Table of transverse speed of sound, maximum zone-centre phonon frequency without LO shift and Young's modulus for crystals that contain oxygen

I ran MACE-MPA-0 calculations in MACE 0.3.16 for 11 crystals that contain oxygen, and the table collects the resulting transverse speed of sound, maximum zone-centre phonon frequency without LO shift and Young's modulus.

| crystal | structure | transverse speed of sound (km/s) | max. phonon at Γ, no LO shift (cm⁻¹) | Young's modulus (GPa) |
|---|---|---|---|---|
| Ba3ZnO | Pm-3m | 1.8 | 125.59 | 38 |
| CaZn6O7 | Imm2 | 2.6 | 517.17 | 91 |
| AlInSn2O6 | R3 | 2.8 | 586.64 | 127 |
| Hf3WO8 | C2/m | 2.9 | 706.23 | 209 |
| Sn2As2O7 | Fd-3m | 3.5 | 731.69 | 189 |
| LaYTa2O8 | P2 | 2.8 | 762.55 | 150 |
| HfGeO4 | Cmmm | 3.7 | 762.68 | 265 |
| ScAlGa2O6 | P-6m2 | 3.5 | 778.49 | 153 |
| TaVO4 | Pmn2_1 | 3.0 | 781.19 | 171 |
| NbSbO5 | Cc | 3.5 | 881.16 | 170 |
| Y2NbBiO7 | Imma | 3.4 | 910.67 | 187 |

HfGeO4 has the highest transverse speed of sound, at 3.7 km/s, while Ba3ZnO has the lowest, at 1.8 km/s. If you compare Young's moduli and transverse speeds of sound, the crystals with the higher Young's moduli mostly also have the higher transverse speeds of sound. An example that does not fit is Hf3WO8 against ScAlGa2O6: 209 GPa against 153 GPa in Young's modulus, but 2.9 km/s against 3.5 km/s in transverse speed of sound, so the transverse speed of sound of Hf3WO8 is lower. These calculations do not show which of the crystals can be made in practice, and some are known only on paper.